## Crystals that contain chlorine and their calculated minimum optical phonon frequency and Grüneisen parameter

For 12 crystals that contain chlorine, the minimum optical phonon frequency and Grüneisen parameter were obtained from PBEsol calculations in Quantum ESPRESSO 7.5 and are collected in the following table.

| crystal | structure | min. optical phonon at Γ (cm⁻¹) | Grüneisen parameter at 300 K |
|---|---|---|---|
| Cs3BrCl2 | P-3m1 | 38.9 | 2.31 |
| BaClF | P4/nmm | 80.2 | 1.82 |
| BaSrCl4 | P4/mmm | 71.0 | 1.81 |
| Ba2SbCl | R-3m | 72.4 | 1.69 |
| Ca2PCl | R-3m | 94.9 | 1.69 |
| K2BrCl | P4/mmm | 49.4 | 1.63 |
| Sr2H2BrCl | P4mm | 90.5 | 1.60 |
| Ba2PCl | R-3m | 74.5 | 1.54 |
| K2NiCl4 | P4/mmm | 82.4 | 1.37 |
| AlCl3 | R-3c | 116.1 | 1.21 |
| BeCl2 | P3_121 | 51.4 | 0.86 |
| CaCl2 | Pbcn | 44.5 | 0.83 |

No clear relation between the minimum optical phonon frequency and the Grüneisen parameter is apparent in this table.